Crystals of space group F-43m: volume per atom, formation energy and density

We calculated volume per atom, formation energy and density for 12 crystals of space group F-43m. The method was SevenNet-l3i5. The program was SevenNet. The results are listed below. The column of mean atomic mass comes from the chemical formula alone.

| crystal | volume per atom (Å³) | formation energy (eV/atom) | density (g/cm³) | mean atomic mass (u) |
|---|---|---|---|---|
| CoNi2Pd | 12.11 | 0.16 | 9.695 | 70.68 |
| GaNiCuPt | 13.26 | -0.37 | 12.121 | 96.76 |
| Ta4AlTe8 | 27.49 | -0.37 | 8.232 | 136.28 |
| V4AlTe8 | 26.65 | -0.40 | 5.998 | 96.27 |
| Nb4AlTe8 | 27.58 | -0.47 | 6.574 | 109.19 |
| LiMgPtSn | 17.15 | -0.67 | 8.350 | 86.26 |
| CsRbSnCl6 | 32.93 | -1.54 | 3.081 | 61.09 |
| BaLiBiTeO6 | 13.13 | -1.59 | 7.297 | 57.68 |
| CaScPbBiO6 | 14.39 | -1.91 | 6.891 | 59.72 |
| Mg4SnPbO8 | 12.04 | -2.06 | 5.427 | 39.37 |
| KCaZrTaO6 | 13.78 | -2.90 | 5.391 | 44.73 |
| HfSiO4 | 23.38 | -3.07 | 3.202 | 45.10 |

Crystals with a higher formation energy mostly have a higher mean atomic mass as well. Compare CoNi2Pd with Nb4AlTe8. The formation energy of CoNi2Pd, 0.16 eV/atom, is higher than the -0.47 eV/atom of Nb4AlTe8. The mean atomic mass of CoNi2Pd, 70.68 u, is lower than the 109.19 u of Nb4AlTe8. This goes against the tendency. Mg4SnPbO8 and HfSiO4 are a further exception. Mg4SnPbO8 has the higher formation energy, at -2.06 eV/atom against -3.07 eV/atom. Its mean atomic mass is still lower, at 39.37 u against 45.10 u. The series V4AlTe8 -0.40 eV/atom, Nb4AlTe8 -0.47 eV/atom, Ta4AlTe8 -0.37 eV/atom replaces one element by the next one down its group. The formation energy does not follow a single direction. The formation energy ranges from -3.07 eV/atom for HfSiO4 to 0.16 eV/atom for CoNi2Pd. The 5 crystals that contain oxygen have a mean formation energy of -2.31 eV/atom. The others have a mean of -0.52 eV/atom.